This table holds calculated static permittivity and elastic constant C11 for 6 crystals of space group P3_121. The method was PBEsol, and the program was VASP.

| crystal | static relative permittivity | C11 (GPa) |
|---|---|---|
| BeF2 | 3.5 | 43.22 |
| B2S3 | 8.8 | 69.64 |
| S | 5.7 | 6.93 |
| InPO4 | 9.7 | 26.82 |
| SiO2 | 4.6 | 75.54 |
| TiO2 | 8.1 | 59.27 |

The elastic constant C11 gives no useful guide to the static permittivity for these crystals. The static permittivity spans from 3.5 for BeF2 to 9.7 for InPO4.